## Results for point defects in crystals that contain manganese: outward shift of the neighbours and defect formation energy

The table below lists the outward shift of the neighbours and defect formation energy of 14 point defects in crystals that contain manganese, all calculated with PBEsol in VASP 6.6.1.

```
crystal    crystal structure                                                                  defect  mean outward shift of neighbours (Å)  defect formation energy (eV)
Na4MnSN2              P4/mmm                                       S-on-N antisite, cell of 32 atoms                                 0.161                        −0.934
MnRh2O4               spinel                                            Mn vacancy, cell of 27 atoms                                 0.158                         2.099
Sr2MnO4               I4/mmm                              O vacancy (next to 1 Mn), cell of 27 atoms                                 0.108                         4.069
MnO2                  rutile                                             O vacancy, cell of 23 atoms                                 0.089                         0.373
TiMnO3                   R3c                                     Mn-on-Ti antisite, cell of 40 atoms                                 0.070                         4.254
MnCd4Te5                 I-4                      Cd-on-Te antisite (next to 4 Cd), cell of 30 atoms                                 0.027                         2.967
MnInO3              P6_3/mmc                               O vacancy (3-fold site), cell of 29 atoms                                 0.023                         3.891
MnSe               NiAs type                                            Mn vacancy, cell of 35 atoms                                 0.018                        −0.638
MnCoNi6               P4/mmm                    Ni vacancy (next to 4 Co and 8 Ni), cell of 31 atoms                                −0.034                         1.837
ZrMn2            cubic Laves                                     Mn-on-Zr antisite, cell of 24 atoms                                −0.047                         1.589
Mn2FeSe2S               P3m1                                      Mn-on-S antisite, cell of 24 atoms                                −0.060                         1.709
Mn2SO                   R-3m                                             O vacancy, cell of 27 atoms                                −0.097                         3.419
MnPd               CsCl type                                            Pd vacancy, cell of 31 atoms                                −0.121                         1.536
CaMn2Sb2               P-3m1  Sb vacancy, −2.4% biaxial strain in the (0001) plane, cell of 29 atoms                                −0.414                         2.774
```

The highest defect formation energy in the table belongs to the Mn-on-Ti antisite in TiMnO3 (4.254 eV), the lowest defect formation energy to the S-on-N antisite in Na4MnSN2 (−0.934 eV). We see no clear connection between the defect formation energy and the outward shift of the neighbours here. The 6 crystals that contain oxygen have a mean defect formation energy of 3.018 eV, the others one of 1.355 eV. These are neutral defects, with energies given for exchange of atoms with the pure elements.